Point defects in crystals that contain germanium and their substitution energy and change in volume per atom

This table collects calculated substitution energy and change in volume per atom for 12 point defects in crystals that contain germanium, obtained with PET-OMat-S as implemented in UPET.

| crystal | crystal structure | defect | substitution energy (eV) | change in volume (%) |
|---|---|---|---|---|
| PdPtGe | P-62m | Al-doped, cell of 27 atoms | -1.0 | -0.2 |
| Si7Ge5 | R3 | Sb-doped, cell of 24 atoms | 0.8 | 2.1 |
| Si5GeC6 | P3m1 | B-doped, cell of 48 atoms | 1.9 | 1.0 |
| GeO2 | Pbcn | Sn-doped, cell of 24 atoms | 0.3 | 3.7 |
| Ge2SnC | R3m | Ga-doped, cell of 28 atoms | 0.2 | 0.1 |
| Si2Ge2SnC | P3m1 | Bi-doped, cell of 24 atoms | 1.3 | 2.2 |
| Ge9Sn | R3m | Ga-doped, cell of 40 atoms | -0.2 | -1.4 |
| SiGe5Sn2 | P3m1 | P-doped, cell of 32 atoms | 0.2 | -2.1 |
| Fe3Ge | Fm-3m | Co-doped, cell of 32 atoms | -0.3 | 0.1 |
| Si3Ge3N8 | R-3m | Bi-doped, cell of 28 atoms | 5.2 | 4.8 |
| Si9Ge7 | Pm | P-doped, cell of 32 atoms | 0.1 | -0.3 |
| Si3GeO8 | P2/m | Al-doped, cell of 48 atoms | 0.4 | 1.2 |

For substitution energy, the extremes are Bi-doped Si3Ge3N8 with 5.2 eV and Al-doped PdPtGe with -1.0 eV. There is a tendency for the substitution energy to be higher where the change in volume per atom is larger. This does not hold for Sn-doped GeO2 and B-doped Si5GeC6. The change in volume per atom of Sn-doped GeO2 is larger (3.7 % against 1.0 %), while its substitution energy is lower (0.3 eV against 1.9 eV). Split by whether they contain silicon, the crystals give mean values of substitution energy of 1.4 eV for the 7 that do and -0.2 eV for those that do not.